## The formation energy and degree of spin polarisation near the Fermi level of crystals of space group P-4m2

The table lists the formation energy and degree of spin polarisation near the Fermi level of 7 crystals of space group P-4m2, calculated with LDA in Quantum ESPRESSO.

```
crystal      formation energy (eV/atom)  degree of spin polarisation (%)
MnZn3Be3Co                       -0.008                               12
Co3Ni3Pt2                        -0.048                               59
La2Mn3AuSi4                      -0.526                               15
La2Fe3AuSi4                      -0.656                               17
Li2CrSe2                         -0.669                               98
La2Co3AuSi4                      -0.702                                1
TiNbO4                           -3.071                               58
```

The formation energy does not rise or fall with the degree of spin polarisation near the Fermi level in any consistent manner here.